**Films that contain strontium: mean nearest-neighbour distance, minimum direct gap and ionisation energy**

Below are the mean nearest-neighbour distance, minimum direct gap and ionisation energy of 9 films that contain strontium, all computed with r2SCAN using VASP.

```
crystal         crystal structure    film  mean nearest-neighbour distance (Å)  minimum direct gap (eV)  ionisation energy (eV)
SrZn2N2(11-20)              P-3m1   5.4 Å                                2.132                    0.408                   3.408
SrF2(111)                fluorite   9.9 Å                                2.496                    7.279                   8.086
Sr4CoCuN4(100)               C2/m   6.2 Å                                2.106                    0.212                   1.923
SrHfSb2(11-20)               R-3m   4.2 Å                                2.925                    1.200                   4.412
Sr3CrN3(0001)              P6_3/m  10.4 Å                                2.111                    0.363                   2.445
Sr4MgZnN4(100)               Cmmm  10.8 Å                                2.165                    0.516                   3.171
SrZrO2(11-20)                 R3m   7.3 Å                                2.099                    0.204                   2.633
BaSrF4(100)                P4/nmm   8.4 Å                                2.503                    6.313                   6.793
Sr3As4(010)                  Fdd2   8.9 Å                                2.768                    0.984                   3.377
```

SrHfSb2(11-20) has the largest mean nearest-neighbour distance in the table, 2.925 Å, and SrZrO2(11-20) the smallest mean nearest-neighbour distance, 2.099 Å. In most cases, a crystal with a larger mean nearest-neighbour distance also has a larger minimum direct gap. One exception is SrHfSb2(11-20) compared with SrF2(111): a larger mean nearest-neighbour distance (2.925 Å against 2.496 Å), but a smaller minimum direct gap (1.200 eV against 7.279 eV).